The table lists the density of states near the Fermi level, density and volume per atom of 19 crystals that contain carbon, calculated with PW91 in VASP. No calculation is involved in the mean atomic mass, which follows from the composition given by the formula.

| crystal | structure | DOS within 0.2 eV of the Fermi level (states/eV per atom) | density (g/cm³) | volume per atom (Å³) | mean atomic mass (u) |
|---|---|---|---|---|---|
| Si3Ge2C | P3m1 | 0.1 | 3.70 | 18.05 | 40.25 |
| SiC | rock salt | 0.2 | 3.98 | 8.37 | 20.05 |
| Ti2CS | P6_3/mmc | 0.3 | 4.63 | 12.54 | 34.95 |
| MoSiC2 | P6_3mc | 0.4 | 5.23 | 11.76 | 37.01 |
| Sn7C | Amm2 | 0.3 | 5.66 | 30.92 | 105.37 |
| Ti2InC | P6_3/mmc | 0.3 | 6.07 | 15.22 | 55.64 |
| Mn3AlC | Pm-3m | 0.8 | 6.17 | 10.96 | 40.76 |
| GeSn4C3 | P3m1 | 0.2 | 6.23 | 19.43 | 72.94 |
| MgNi3C | Pm-3m | 0.9 | 6.32 | 11.16 | 42.48 |
| NbVBC | R3m | 0.5 | 6.46 | 10.71 | 41.67 |
| SiSnPbC | P3m1 | 0.3 | 6.66 | 22.82 | 91.50 |
| ScHgC2 | P4/nmm | 0.4 | 6.67 | 16.79 | 67.39 |
| Nb2C | CdI2 type | 0.5 | 7.72 | 14.19 | 65.94 |
| Mn3InC | Pm-3m | 1.0 | 8.10 | 11.96 | 58.33 |
| Pb7C | Amm2 | 0.4 | 8.91 | 34.05 | 182.80 |
| TaNbC2 | R-3m | 0.3 | 10.86 | 11.39 | 74.47 |
| Hf2InC | P6_3/mmc | 0.3 | 11.27 | 17.82 | 120.95 |
| HfTiWC | P-6m2 | 1.0 | 11.49 | 15.26 | 105.55 |
| Ta2InC | P6_3/mmc | 0.4 | 12.80 | 15.85 | 122.18 |

In most of the table, where the density is higher, the mean atomic mass is higher as well. Compare Mn3InC (density 8.10 g/cm³, mean atomic mass 58.33 u) with Sn7C (density 5.66 g/cm³, mean atomic mass 105.37 u). The density is higher for Mn3InC, but the mean atomic mass is lower, contrary to the tendency. The atoms of Sn7C are heavier, yet Sn7C is less dense than Mn3InC. The reason is the volume per atom: 30.92 Å³ for Sn7C against 11.96 Å³ for Mn3InC. Density is mean atomic mass divided by volume per atom, so the extra volume more than offsets the extra mass. No crystal in the table exceeds the density of Ta2InC, which is 12.80 g/cm³, and none falls below that of Si3Ge2C, which is 3.70 g/cm³. Of the crystals in the table, 4 contain silicon. Their mean density is 4.89 g/cm³, against 7.96 g/cm³ for the remaining crystals.